## Results for crystals of space group Amm2: volumes per atom

Listed below are 11 crystals of space group Amm2 together with their volumes per atom, as calculated with r2SCAN using VASP. The mean atomic mass requires no calculation, since it is determined by the formula alone.

```
crystal	mean atomic mass (u)	volume per atom (Å³)
ZrNbIr2	142	17.34
Zr4Ta2NiGe2	103	18.46
TiTaNb2Ru4	102	15.47
WSiGe	95	14.24
La2Al4Cu3Ag3	75	18.54
Ga8As5P3	64	21.76
Y2AlIn3N6	53	12.82
IrMoO5	53	13.05
YCoC2	43	11.95
Sc6AlIn3N10	39	11.59
CaTiO3	27	11.60
```

The table shows a tendency for the volume per atom to be larger in crystals whose mean atomic mass is higher. One counterexample is ZrNbIr2, whose mean atomic mass of 142 u is higher than that of Ga8As5P3 (64 u). Its volume per atom of 17.34 Å³ is nevertheless smaller than the 21.76 Å³ found for Ga8As5P3. The volume per atom ranges from 11.59 Å³ for Sc6AlIn3N10 to 21.76 Å³ for Ga8As5P3.